## Electron affinity, minimum direct gap and surface energy in films with (11-20) faces that contain phosphorus, calculated values

This entry gives electron affinity, minimum direct gap and surface energy for 13 films with (11-20) faces that contain phosphorus. The values come from PBE calculations in Quantum ESPRESSO.

| crystal | crystal structure | film | electron affinity (eV) | minimum direct gap (eV) | surface energy (J/m²) |
|---|---|---|---|---|---|
| AlGa2AsP2(11-20) | P3m1 | 7.9 Å | 4.095 | 1.55 | 0.7 |
| Ga2InSb2P(11-20) | P3m1 | 4.3 Å | 3.795 | 1.49 | 0.3 |
| InP(11-20) | wurtzite | 8.4 Å | 3.979 | 1.43 | 0.5 |
| Li2Zn2AsP(11-20) | R3m | 8.3 Å | 2.924 | 1.15 | 0.5 |
| Al3GaPN3(11-20) | P3m1 | 8.2 Å | 3.527 | 1.04 | 0.8 |
| GaInAsP(11-20) | R3m | 10.4 Å | 4.075 | 0.99 | 0.6 |
| Li2ZnCdP2(11-20) | R3m | 6.3 Å | 3.438 | 0.95 | 0.6 |
| AlIn2AsP2(11-20) | P3m1 | 6.2 Å | 4.626 | 0.86 | 0.7 |
| AlGaSbP(11-20) | P3m1 | 6.2 Å | 4.541 | 0.85 | 0.5 |
| AlIn4As3P2(11-20) | R3m | 6.4 Å | 4.503 | 0.77 | 0.5 |
| In2PN(11-20) | P3m1 | 7.8 Å | 4.612 | 0.68 | 0.4 |
| AlB2SbP2(11-20) | P3m1 | 7.2 Å | 4.544 | 0.64 | 0.8 |
| Al2Ga3AsP4(11-20) | R3m | 5.9 Å | 4.960 | 0.54 | 0.8 |

The electron affinity mostly runs against the minimum direct gap. A larger minimum direct gap tends to mean a smaller electron affinity. Compare AlGa2AsP2(11-20) with Li2ZnCdP2(11-20). AlGa2AsP2(11-20) has the larger minimum direct gap (1.55 eV against 0.95 eV), but its electron affinity is larger (4.095 eV against 3.438 eV).